For 10 crystals that contain hafnium, the effective hole mass and mean nearest-neighbour distance were calculated with LDA using VASP and are given below.

| crystal | hole mass (mₑ) | mean nearest-neighbour distance (Å) |
|---|---|---|
| HfRhP (half-Heusler) | 0.33 | 2.538 |
| ZrHfTeSO2 (P2_1) | 0.56 | 2.266 |
| Ba2HfTiO6 (P4/mmm) | 1.17 | 2.159 |
| SrHfO3 (P4/mbm) | 1.19 | 2.155 |
| HfTiSn2O6 (Fm-3m) | 0.35 | 2.115 |
| HfTiPb2O6 (P4/m) | 0.41 | 2.100 |
| Hf2GeSnO8 (Immm) | 1.61 | 1.958 |
| Hf2GeSnO8 (Pm) | 2.98 | 1.945 |
| Li2HfMoO6 (R-3) | 1.70 | 1.926 |
| HfGeO4 (I4_1/amd) | 2.27 | 1.815 |

Among the crystals listed, Hf2GeSnO8 (Pm) has the largest effective hole mass, at 2.98 mₑ, and HfRhP the smallest, at 0.33 mₑ. As a rule, crystals whose mean nearest-neighbour distance is larger have a smaller effective hole mass. The tendency is not followed by ZrHfTeSO2 and HfTiSn2O6. Although the mean nearest-neighbour distance of ZrHfTeSO2 is larger (2.266 Å against 2.115 Å), its effective hole mass is larger than that of HfTiSn2O6 (0.56 mₑ against 0.35 mₑ). The mean effective hole mass is 2.29 mₑ among the 3 crystals that contain germanium and 0.82 mₑ among the others.